We calculated the minimum direct gaps of 8 crystals that contain tin with LDA. The calculations were run in VASP. The results are in the table. The crystal structures were relaxed with HSE06 before these calculations. Unlike the other columns, the mean atomic mass is not calculated. It is taken from the formula.

| crystal | minimum direct gap (eV) | mean atomic mass (u) |
|---|---|---|
| ZnSnO3 (R-3) | 1.6 | 46 |
| Ba2Sn3O8 (C2/m) | 2.7 | 58 |
| SnPb6Te7 (R-3m) | 0.6 | 161 |
| SnSiO4 (F-43m) | 3.0 | 35 |
| MgSnO3 (R-3) | 3.1 | 38 |
| SnPb4TeSe4 (R3m) | 0.2 | 139 |
| SnPbO3 (I4/mcm) | 2.0 | 75 |
| CaSnO3 (R-3) | 3.5 | 41 |

CaSnO3 has the largest minimum direct gap in the table, at 3.5 eV. SnPb4TeSe4 has the smallest minimum direct gap, at 0.2 eV. In most cases, a larger minimum direct gap goes with a lower mean atomic mass. There may be exceptions. CaSnO3 and SnSiO4 go against this trend. The minimum direct gap of CaSnO3 is larger (3.5 eV against 3.0 eV). But its mean atomic mass is higher (41 u against 35 u). We split the table into two groups. The 3 crystals that contain lead have a mean minimum direct gap of 0.9 eV. The others average 2.8 eV.